**Calculated maximum shift of a host atom and outward shift of the neighbours of point defects in crystals that contain sulfur**

For 15 point defects in crystals that contain sulfur I calculated the maximum shift of a host atom and outward shift of the neighbours with MACE-MPA-0+D3(BJ), using MACE 0.3.16, and the following table sets out the results.

```
crystal        crystal structure                                                defect  max. shift of a host atom (Å)  mean outward shift of neighbours (Å)
WMoS4                         Pm                    W-on-Mo antisite, cell of 36 atoms                          0.009                                 0.002
Ga2SeS                     P-6m2                    Se-on-S antisite, cell of 32 atoms                          0.024                                 0.023
MgIn2S4                   spinel                   In-on-Mg antisite, cell of 28 atoms                          0.059                                 0.043
Mo2Se3S                     P3m1            Se vacancy (site 3 of 3), cell of 23 atoms                          0.070                                -0.013
W2MoSe2S4                   P3m1            Se vacancy (site 1 of 2), cell of 35 atoms                          0.089                                -0.051
WMoSeS3                     P3m1             S vacancy (site 3 of 6), cell of 35 atoms                          0.116                                 0.114
TaReMo2S8                   Pmm2     Ta-on-Mo antisite (site 2 of 2), cell of 24 atoms                          0.239                                 0.025
CdS                  zinc blende                          Cd vacancy, cell of 31 atoms                          0.252                                -0.252
Na3AgS2                     Ibam                    S-on-Ag antisite, cell of 24 atoms                          0.309                                 0.172
Al8Se7S                       Cm            Se vacancy (site 3 of 7), cell of 31 atoms                          0.315                                -0.298
ZnHgS2                      P3m1                          Hg vacancy, cell of 35 atoms                          0.366                                -0.284
Ga4TeSeS2                   P3m1                   Ga-on-Te antisite, cell of 32 atoms                          0.376                                -0.329
Zn4CdS5                      R3m             S vacancy (site 2 of 5), cell of 29 atoms                          0.634                                -0.293
Zn2CdHg3Se3S3               P31m   S vacancy (next to 1 Cd and 3 Hg), cell of 35 atoms                          0.735                                -0.394
Ga4In4Se5S3                   Pm  In vacancy (next to 1 Ga and 3 Se), cell of 31 atoms                          1.442                                -0.450
```

On the whole, crystals with a larger maximum shift of a host atom have a smaller outward shift of the neighbours, though the rule is not strict. Not every pair fits. For the S-on-Ag antisite in Na3AgS2 and the W-on-Mo antisite in WMoS4 the maximum shift of a host atom is 0.309 Å and 0.009 Å, the outward shift of the neighbours 0.172 Å and 0.002 Å, so the S-on-Ag antisite in Na3AgS2 has the larger outward shift of the neighbours in spite of its larger maximum shift of a host atom. Of the crystals in the table, 3 contain gallium. Their mean maximum shift of a host atom is 0.614 Å, against 0.266 Å for the remaining ones.